For each of 12 arsenic-doped crystals, the table gives change in volume per atom, maximum gap near the Fermi level, distance to the site's neighbours and maximum atomic spin moment. These are r2SCAN results obtained with the unnamed code.

| crystal | crystal structure | defect | change in volume (%) | max. gap near the Fermi level (eV) | mean distance to neighbours (Å) | max. spin moment of an atom (μB) |
|---|---|---|---|---|---|---|
| Mg2SiO4 | spinel | As-doped, cell of 28 atoms | 9.465 | 1.18 | 2.1543 | 0.34 |
| MgO | rock salt | As-doped, cell of 54 atoms | 2.286 | 3.58 | 2.2600 | 0.37 |
| MgSiO3 | Pnma | As-doped, cell of 40 atoms | 6.422 | 2.08 | 2.2939 | 0.34 |
| ZnCu2SiS4 | Pmn2_1 | As-doped, cell of 32 atoms | 1.139 | 1.33 | 2.3411 | 0.18 |
| Li2O | Pnma | As-doped, cell of 48 atoms | 9.537 | 3.91 | 2.3902 | 0.35 |
| ZnAg2SiS4 | Pc | As-doped, cell of 32 atoms | 0.787 | 1.42 | 2.4679 | 0.27 |
| BaZrO3 | cubic perovskite | As-doped, cell of 40 atoms | 3.558 | 1.32 | 2.4852 | 0.42 |
| In2O3 | R-3c | As-doped, cell of 40 atoms | 3.907 | 0.64 | 2.4994 | 0.38 |
| ZnS | P6_3mc | As-doped, cell of 48 atoms | 1.316 | 1.26 | 2.5711 | 0.38 |
| Mg2Cd3Se4S | Imm2 | As-doped, cell of 30 atoms | 0.261 | 0.98 | 2.6271 | 0.42 |
| Ca2CdHgS4 | P3m1 | As-doped, cell of 32 atoms | 0.981 | 0.46 | 2.7327 | 0.40 |
| NaBiS2 | R-3m | As-doped, cell of 28 atoms | 0.720 | 1.52 | 2.9310 | 0.24 |

In most cases, the larger the change in volume per atom, the smaller the distance to the site's neighbours. As-doped In2O3 and As-doped ZnCu2SiS4 depart from this. The change in volume per atom of As-doped In2O3 is larger (3.907 % against 1.139 %), but its distance to the site's neighbours is larger (2.4994 Å against 2.3411 Å).